Calculated outward shift of the neighbours and maximum gap near the Fermi level of point defects in crystals that contain arsenic

Here are 18 point defects in crystals that contain arsenic, each with its outward shift of the neighbours and maximum gap near the Fermi level as calculated using r2SCAN in VASP 6.6.1.

\begin{tabular}{lrrrr}
\hline
crystal & crystal structure & defect & mean outward shift of neighbours (Å) & max. gap near the Fermi level (eV) \\
\hline
Al4SbAsP2 & R3m & As-on-Al antisite (next to 4 P), cell of 32 atoms & 0.1 & 0.2 \\
Al5GaAs6 & Cm & Ga-on-Al antisite (site 2 of 5), cell of 36 atoms & 0.0 & 1.7 \\
AlAs & wurtzite & As-on-Al antisite, cell of 36 atoms & 0.1 & 0.9 \\
GaInAs2 & R3m & Ga vacancy, cell of 27 atoms & -0.6 & 0.3 \\
AlIn2As3 & P3m1 & Al vacancy, cell of 23 atoms & -0.1 & 0.6 \\
B2AsP & P-4m2 & As-on-B antisite, cell of 32 atoms & 0.3 & 0.4 \\
Ga5SbAs4 & Cm & As vacancy (site 2 of 4), cell of 29 atoms & -0.2 & 0.3 \\
Al5InAs5P & Cm & As vacancy (site 1 of 5), cell of 35 atoms & -0.2 & 0.8 \\
B6AsP5 & Cm & As-on-P antisite (site 5 of 5), cell of 36 atoms & 0.1 & 1.3 \\
As2Te3 & – & Te-on-As antisite, sheet, cell of 30 atoms & 0.2 & 0.7 \\
AlGaAsP & P3m1 & P-on-As antisite, cell of 36 atoms & -0.1 & 1.5 \\
Al3In2As4P & Imm2 & As vacancy (site 2 of 4), cell of 29 atoms & -0.2 & 0.9 \\
AlIn5As2P4 & P3m1 & P-on-As antisite (next to 4 In), cell of 36 atoms & -0.1 & 1.0 \\
Al3In2As5 & R3m & As-on-Al antisite (site 3 of 3), cell of 30 atoms & 0.1 & 0.6 \\
MgBe2As2 & P-3m1 & Be vacancy, cell of 44 atoms & 0.0 & 0.8 \\
Al2AsP & Pm & P vacancy (site 1 of 3), cell of 23 atoms & -0.1 & 0.7 \\
AlInAsP & P3m1 & P-on-Al antisite, cell of 36 atoms & 0.0 & 0.5 \\
Al5GaAs2P4 & Cm & As vacancy (next to 2 Al and 2 Ga), cell of 35 atoms & -0.2 & 0.9 \\
\hline
\end{tabular}

Of all the crystals here, the Ga-on-Al antisite in Al5GaAs6 has the largest maximum gap near the Fermi level, at 1.7 eV, and the As-on-Al antisite in Al4SbAsP2 the smallest maximum gap near the Fermi level, at 0.2 eV. There is no obvious pattern linking the maximum gap near the Fermi level to the outward shift of the neighbours in this set.